Calculated density, mean nearest-neighbour distance and maximum zone-centre phonon frequency without LO shift of crystals of space group Amm2 that contain oxygen

The following table gives calculated values of the density, mean nearest-neighbour distance and maximum zone-centre phonon frequency without LO shift for 11 crystals of space group Amm2 that contain oxygen. All calculations were carried out with PET-MAD-S 1.6 in UPET.

| crystal | density (g/cm³) | mean nearest-neighbour distance (Å) | max. phonon at Γ, no LO shift (cm⁻¹) |
|---|---|---|---|
| SnPbO3 | 8.97 | 2.106 | 649.2 |
| PbZrO3 | 7.86 | 2.098 | 557.1 |
| VAlPb2O6 | 8.30 | 1.944 | 782.7 |
| Ta2NbBiO10 | 5.56 | 1.893 | 982.2 |
| IrMoO5 | 6.76 | 1.876 | 876.8 |
| Ta2NbSbO10 | 5.13 | 1.872 | 1032.8 |
| TiWO5 | 5.74 | 1.870 | 872.1 |
| Ta3NbO10 | 5.49 | 1.867 | 998.7 |
| Ta2NbAsO10 | 5.14 | 1.810 | 1025.4 |
| W3MoO12 | 6.23 | 1.807 | 1020.7 |
| Ta2NbPO10 | 5.07 | 1.758 | 1071.1 |

As a tendency, the maximum zone-centre phonon frequency without LO shift decreased across the table as the density increased. This did not hold for W3MoO12 and Ta2NbBiO10. The density of W3MoO12 was higher (6.23 g/cm³ against 5.56 g/cm³), while its maximum zone-centre phonon frequency without LO shift was higher (1020.7 cm⁻¹ against 982.2 cm⁻¹).